**Calculated minimum direct gaps of crystals of four elements**

Using PBE+D3(BJ) as implemented in Quantum ESPRESSO 7.5, the minimum direct gaps were computed for 8 crystals of four elements. The table summarizes these values. The atomic positions and cell shapes were optimized in advance with another method, r2SCAN. The mean atomic mass is not a result of the calculations. It follows directly from the chemical formula.

```
crystal             minimum direct gap (eV)  mean atomic mass (u)
AlInSbP (Pmm2)                        0.267                  73.6
Al2In2Sb3As (Pmm2)                    0.282                  90.5
ZnCd2HgS4 (P3m1)                      0.636                  77.4
Ag3Bi2SbS6 (P-3m1)                    0.769                  88.0
Zn2CdHgS4 (Cm)                        0.842                  71.5
Mg3Zn3Se5S (Cm)                       1.730                  58.0
NaAlSi2O6 (C2/c)                      5.602                  20.2
NaHSO4 (P2_1/c)                       5.929                  17.2
```

- The minimum direct gap and the mean atomic mass tend to move in opposite directions: most crystals with a larger minimum direct gap have a lower mean atomic mass.
- Not every pair follows this rule. With 0.769 eV against 0.267 eV, Ag3Bi2SbS6 has a larger minimum direct gap than AlInSbP, but its mean atomic mass is higher: 88.0 u compared with 73.6 u.
- Grouping the table shows a difference in minimum direct gap: a mean of 0.439 eV for the 3 crystals that contain antimony, and 2.948 eV for the rest.